Crystals of four elements, calculated effective hole mass and band gap

For 17 crystals of four elements, effective hole mass and band gap were calculated with LAK, using VASP 6.6.1. All geometries come from an earlier relaxation with LDA.

| crystal | hole mass (mₑ) | band gap (eV) |
|---|---|---|
| Lu2AlGaO6 (C2/m) | 2.2 | 4.8 |
| TaAlSi2O8 (I-4m2) | 1.9 | 4.8 |
| Sc2AlInO6 (R3) | 1.9 | 4.7 |
| ScTaSi2O8 (I-4m2) | 2.5 | 4.5 |
| YTaSi2O8 (I-4m2) | 2.5 | 4.2 |
| HfSi4GeN8 (Pm) | 1.3 | 3.7 |
| Ba2ZrTiO6 (P4/mmm) | 1.3 | 3.0 |
| Ca2TiSnO6 (P4/mmm) | 1.2 | 2.5 |
| SiGeSn6O16 (Pmmm) | 1.5 | 2.4 |
| Li2NbBiO6 (R3) | 2.0 | 2.1 |
| TaPb2BiO6 (I4/m) | 0.5 | 1.7 |
| Li4Zn4AsP3 (P-43m) | 0.3 | 1.7 |
| Li4Zn4As3P (P-43m) | 0.2 | 1.6 |
| TaSn2BiO6 (I4/m) | 0.5 | 1.6 |
| Sc8AlInN10 (P2/m) | 0.5 | 0.9 |
| AlGa2InSb4 (Cm) | 0.1 | 0.7 |
| Al3Ga3Sb5P (P3m1) | 0.2 | 0.6 |

Among the 11 crystals that contain oxygen, the mean effective hole mass is 1.6 mₑ. Among the others it is 0.4 mₑ. A larger effective hole mass is mostly found in crystals whose band gap is larger. Compare HfSi4GeN8 and Li2NbBiO6: the band gap is larger for HfSi4GeN8 (3.7 eV, against 2.1 eV), but the effective hole mass is smaller (1.3 mₑ, against 2.0 mₑ).